**Results for crystals of the NiAs type: lattice parameter a and density of states near the Fermi level**

This page gives calculated lattice parameter a and density of states near the Fermi level for 8 crystals of the NiAs type. The calculations were done in SIESTA 5.4.2 at the RPBE level. The mean atomic mass in the table comes straight from the formula, not from the calculations.

| crystal | a (Å) | mean atomic mass (u) | DOS within 0.2 eV of the Fermi level (states/eV per atom) |
|---|---|---|---|
| SiC | 2.890 | 20.05 | 0.1 |
| NbN | 2.999 | 53.46 | 0.2 |
| LiAu | 3.981 | 101.95 | 0.3 |
| HfN | 3.173 | 96.25 | 0.4 |
| NbP | 3.336 | 61.94 | 0.4 |
| NiSi | 3.549 | 43.39 | 0.5 |
| GaAs | 3.867 | 72.32 | 0.5 |
| VN | 2.780 | 32.47 | 0.5 |

There is a rough trend that the mean atomic mass is higher where the lattice parameter a is larger. The trend breaks for NiSi and HfN. NiSi has a lattice parameter a of 3.549 Å and HfN one of 3.173 Å, yet the mean atomic mass is 43.39 u for NiSi and 96.25 u for HfN, so lower for NiSi. The lattice parameter a ranges from 2.780 Å for VN up to 3.981 Å for LiAu.